Crystals of space group P6/mmm: elastic constants C33

For this exercise, 15 crystals of space group P6/mmm were calculated with PBE in VASP 6.6.1, and the table gives their elastic constants C33. Unlike the other columns, the mean atomic mass comes straight from the formula and not from the calculations.

```
crystal  C33 (GPa)  mean atomic mass (u)
MgB2           259                  15.3
SrAu2           51                 160.5
HfBe5          280                  37.3
CaCu5          174                  59.6
NbB2           436                  38.2
RbC8            32                  20.2
Li3As           73                  23.9
CaPd5          221                  95.4
WS3            198                  70.0
LaH2Cl         170                  44.1
CdC6             2                  26.4
Nb             356                  92.9
TiB2           451                  23.2
Ta             427                 180.9
CaAl2           41                  31.3
```

Comparing the elastic constant C33 and the mean atomic mass column, we find no clear trend between them. A mean elastic constant C33 of 382 GPa is found for the 3 crystals that contain boron, and one of 169 GPa for the rest.